## The density and volume per atom of crystals that contain gallium

For 11 crystals that contain gallium, the table gives the density and volume per atom as PET-OMAD-S calculations in UPET yield them. The formula alone determines the mean atomic mass, so this column is not a calculated result.

```
crystal     structure  density (g/cm³)  volume per atom (Å³)  mean atomic mass (u)
ScAlGaN3         Imm2             5.24                  9.70                  30.6
Li2AlGaC2       P-4m2             3.76                  9.91                  22.4
Sc3AlGaN5          Cm             4.87                 10.29                  30.2
Ga3In5O12          P1             7.27                 11.14                  48.8
Ga3InN4          P3m1             6.37                 12.39                  47.5
Al2Ga2AsN3         Pm             4.82                 13.35                  38.8
GaCuS2           R-3m             4.33                 18.94                  49.3
AlGa2InP4        Amm2             3.92                 21.47                  50.6
AlGaSbP         I-4m2             4.27                 24.23                  62.4
Ga5Sb2As3          Cm             5.45                 24.90                  81.7
GaIn3Sb4          R3m             5.66                 33.07                 112.7
```

On the whole, the mean atomic mass grows with the volume per atom: where the volume per atom is larger, the mean atomic mass is mostly higher too. One exception involves Al2Ga2AsN3 and Ga3In5O12. Although Al2Ga2AsN3 has the larger volume per atom, with 13.35 Å³ against 11.14 Å³, its mean atomic mass of 38.8 u is lower than that of Ga3In5O12, 48.8 u. GaIn3Sb4 has the largest volume per atom in the table, 33.07 Å³, and ScAlGaN3 the smallest, 9.70 Å³. The 3 crystals that contain antimony have a mean volume per atom of 27.40 Å³, the others one of 13.40 Å³.